The 12 crystals of space group R3m that contain sulfur in this table are compared by mean nearest-neighbour distance and formation energy. The calculations used PET-MAD-S 1.6 and were run in UPET 0.3.1.

```
crystal     mean nearest-neighbour distance (Å)  formation energy (eV/atom)
Zn2SeS                                    2.366                       −0.94
Hg5Te4S                                   2.759                       −0.19
Cd3PbS4                                   2.576                       −0.72
Re3WTe4S4                                 2.488                       −0.49
CuBiS2                                    2.430                       −0.17
TiSn3TeS7                                 2.535                       −0.70
CaZnSeS                                   2.461                       −1.45
Zr4Te3SeS4                                2.664                       −1.50
Zn2Cd2HgS5                                2.431                       −0.75
AlCuSeS                                   2.266                       −0.80
AlAgSeS                                   2.321                       −0.68
InCuSeS                                   2.414                       −0.55
```

In this set of crystals, formation energy and mean nearest-neighbour distance appear to be unrelated. The mean nearest-neighbour distance is largest for Hg5Te4S (2.759 Å) and smallest for AlCuSeS (2.266 Å).